For 17 crystals that contain bismuth, density and mean nearest-neighbour distance were calculated with HSE06+D3 in VASP. The table sums up what came out. The average atomic mass needs no calculation of this kind, since the formula fixes it.

| crystal | structure | mean atomic mass (u) | density (g/cm³) | mean nearest-neighbour distance (Å) |
|---|---|---|---|---|
| Bi2Te3 | R-3m | 160.15 | 7.72 | 3.09 |
| Bi2Te3 | R3m | 160.15 | 7.59 | 3.08 |
| Bi2Te2S | R-3m | 141.04 | 7.45 | 3.00 |
| Bi3SbTe4Se2 | Pm | 141.70 | 7.33 | 2.99 |
| InBiTe3 | R3m | 141.32 | 7.13 | 2.99 |
| BiSb3Te4Se2 | Pm | 124.26 | 6.66 | 2.95 |
| Bi4Te3SeS2 | Cm | 136.18 | 7.35 | 2.95 |
| Bi2TeS2 | R-3m | 121.94 | 6.94 | 2.83 |
| Y2Bi2Te3S3 | Pm | 107.48 | 5.91 | 2.79 |
| In2Bi2Te3S3 | Pm | 112.66 | 6.43 | 2.73 |
| Al2Bi2Te3S3 | Pm | 95.09 | 5.88 | 2.61 |
| SiBiTe3 | R-3 | 123.97 | 6.11 | 2.60 |
| Bi2S2O | P4/nmm | 99.62 | 7.67 | 2.49 |
| BiS2 | C2/m | 91.03 | 6.27 | 2.41 |
| Bi3SbS8 | Cm | 83.77 | 5.77 | 2.38 |
| BiSbS4 | Cm | 76.50 | 5.28 | 2.36 |
| BiSbS4 | P1 | 76.50 | 5.21 | 2.36 |

Sorting by mean nearest-neighbour distance mostly sorts by mean atomic mass as well: crystals with a larger mean nearest-neighbour distance generally show a higher mean atomic mass. Compare Y2Bi2Te3S3 with SiBiTe3: Y2Bi2Te3S3 has the larger mean nearest-neighbour distance, 2.79 Å against 2.60 Å, and still its mean atomic mass is lower, 107.48 u against 123.97 u.